Computed effective electron mass and volume per atom for crystals that contain oxygen

For 14 crystals that contain oxygen, the effective electron mass and volume per atom were calculated with r2SCAN in VASP 6.6.1 and are given in the table. Whether all of these crystals can be made is not shown by the calculations. Some exist only on paper.

```json
[
  {"crystal": "Ba2InSbO6 (P4/mmm)", "electron mass (mₑ)": 0.2, "volume per atom (Å³)": 14.5},
  {"crystal": "YMg2TaO6 (P4/mmm)", "electron mass (mₑ)": 0.3, "volume per atom (Å³)": 13.9},
  {"crystal": "ZrGeO4 (I-4m2)", "electron mass (mₑ)": 0.6, "volume per atom (Å³)": 12.4},
  {"crystal": "BaSrTi2O6 (Fm-3m)", "electron mass (mₑ)": 0.6, "volume per atom (Å³)": 12.4},
  {"crystal": "SrGe2PbO6 (R-3m)", "electron mass (mₑ)": 0.2, "volume per atom (Å³)": 11.2},
  {"crystal": "CaTaNO2 (P4mm)", "electron mass (mₑ)": 0.6, "volume per atom (Å³)": 13.4},
  {"crystal": "SiGeO4 (P312)", "electron mass (mₑ)": 0.6, "volume per atom (Å³)": 16.5},
  {"crystal": "Ba3Ti2O7 (Fmm2)", "electron mass (mₑ)": 1.0, "volume per atom (Å³)": 14.4},
  {"crystal": "KTlO (C2/m)", "electron mass (mₑ)": 0.4, "volume per atom (Å³)": 23.5},
  {"crystal": "Mg4HfSiO8 (F-43m)", "electron mass (mₑ)": 0.4, "volume per atom (Å³)": 10.4},
  {"crystal": "Cs2GePbO4 (C2)", "electron mass (mₑ)": 1.2, "volume per atom (Å³)": 24.7},
  {"crystal": "K2ScBO4 (F-43m)", "electron mass (mₑ)": 0.5, "volume per atom (Å³)": 15.2},
  {"crystal": "Sr3Ti2SnO9 (P4/mmm)", "electron mass (mₑ)": 0.7, "volume per atom (Å³)": 12.5},
  {"crystal": "Ag4WO4 (I4/mmm)", "electron mass (mₑ)": 0.3, "volume per atom (Å³)": 14.2}
]
```

Among these crystals, the volume per atom is largest for Cs2GePbO4 (24.7 Å³) and smallest for Mg4HfSiO8 (10.4 Å³). In this set, the volume per atom does not follow the effective electron mass in any clear way. The 3 crystals that contain strontium have a mean volume per atom of 12.0 Å³. The others have a mean volume per atom of 15.7 Å³.